For 11 crystals of space group Pm, the volume per atom and band gap were calculated with r2SCAN+rVV10 using the unnamed code, and the results are given in the following table. The mean atomic mass was determined from the chemical formula and not from the calculations.

| crystal | volume per atom (Å³) | mean atomic mass (u) | band gap (eV) |
|---|---|---|---|
| Sb4Te2Se3S | 28.77 | 101.12 | 0.5 |
| Pb3C | 28.56 | 158.40 | 0.0 |
| Sc3SbTe3Se3 | 28.02 | 87.63 | 1.1 |
| SbAs3Te3Se3 | 27.42 | 96.62 | 0.2 |
| Ga2Bi2Te3S3 | 26.86 | 103.64 | 0.2 |
| CdSn5S6 | 23.66 | 74.86 | 0.7 |
| In4Ag3Bi | 23.38 | 123.98 | 0.0 |
| Ge4Se3S | 23.13 | 69.94 | 1.1 |
| Ni3PtGe4 | 13.96 | 82.71 | 0.0 |
| HfMoO5 | 13.27 | 50.63 | 1.0 |
| Cr3WO12 | 11.66 | 33.24 | 1.5 |

Of the crystals in the table, Sb4Te2Se3S had the largest volume per atom, at 28.77 Å³, and Cr3WO12 the smallest, at 11.66 Å³. The volume per atom and the mean atomic mass generally rose together: a larger volume per atom mostly went with a higher mean atomic mass. Compared with In4Ag3Bi, Sc3SbTe3Se3 had a larger volume per atom, 28.02 Å³ against 23.38 Å³, and yet a lower mean atomic mass, 87.63 u against 123.98 u, contrary to the tendency. For the 4 crystals in the table that contain tellurium, the volume per atom averaged 27.77 Å³. The remaining crystals averaged 19.66 Å³.